For 12 crystals that contain zinc, the table gives the density and transverse speed of sound that LAMMPS yields at the Stillinger-Weber level.

| crystal | structure | density (g/cm³) | transverse speed of sound (km/s) |
|---|---|---|---|
| Zn6Cd2SeS7 | P3m1 | 4.5 | 2.708 |
| Zn4Cd6TeSe3S6 | P1 | 5.1 | 2.604 |
| Zn4TeSe2S | Pm | 5.1 | 2.595 |
| ZnCd5Se4S2 | R3 | 5.4 | 2.509 |
| Zn5Te2Se3 | R3m | 5.4 | 2.452 |
| Zn5TeSe4 | R3m | 5.3 | 2.431 |
| Zn2Cd2Te2SeS | Pm | 5.5 | 2.251 |
| Zn3Hg3TeS5 | P3m1 | 6.3 | 2.152 |
| ZnHg2S3 | P3m1 | 6.7 | 2.019 |
| ZnHg3S4 | P6_3mc | 7.0 | 1.772 |
| ZnCd2HgTe4 | Pm | 6.4 | 1.709 |
| Zn2CdHg2Te5 | Imm2 | 6.8 | 1.614 |

Of all entries, ZnHg3S4 has the highest density, at 7.0 g/cm³, and Zn6Cd2SeS7 has the lowest, at 4.5 g/cm³. Crystals with a higher density mostly have a lower transverse speed of sound. One exception involves ZnCd5Se4S2 and Zn5TeSe4. The density of ZnCd5Se4S2 is higher (5.4 g/cm³ against 5.3 g/cm³), but its transverse speed of sound is higher (2.509 km/s against 2.431 km/s).